### Computed lattice parameter a and density for crystals with the rock-salt structure that contain sulfur

For 13 crystals with the rock-salt structure that contain sulfur, the lattice parameter a and density were calculated with PET-OMat-S using UPET 0.3.1, and the results are collected below. The mean atomic mass is not a calculated result but follows from the chemical formula.

```
crystal  mean atomic mass (u)  a (Å)  density (g/cm³)
NiS                      45.4  4.726            5.709
ZnS                      48.7  5.109            4.852
ScS                      38.5  5.221            3.593
ZrS                      61.6  5.227            5.733
LuS                     103.5  5.377            8.843
HoS                      98.5  5.487            7.923
CdS                      72.2  5.504            5.753
YS                       60.5  5.526            4.760
HgS                     116.3  5.580            8.897
SmS                      91.2  5.664            6.668
CeS                      86.1  5.694            6.193
SnS                      75.4  5.848            5.006
KS                       35.6  6.502            1.720
```

KS sits at the bottom of the density range with 1.720 g/cm³, and HgS at the top with 8.897 g/cm³. Crystals with a higher mean atomic mass tend to have a higher density as well. YS runs against this trend: its mean atomic mass is higher than that of NiS (60.5 u against 45.4 u), yet its density is lower (4.760 g/cm³ against 5.709 g/cm³). YS is less dense than NiS even though its atoms are heavier. The reason is that they take up more room, with a volume per atom of 21.10 Å³ against 13.20 Å³. SnS and ZrS likewise deviate from the trend. With 75.4 u, the mean atomic mass of SnS is higher than the 61.6 u of ZrS, but the density of SnS is lower: 5.006 g/cm³ against 5.733 g/cm³. Although the atoms of SnS are heavier, its density is below that of ZrS. Its volume per atom of 25.01 Å³, compared with 17.86 Å³ for ZrS, accounts for this. Down the group, the density values climb without interruption: ZnS 4.852 g/cm³, CdS 5.753 g/cm³, HgS 8.897 g/cm³.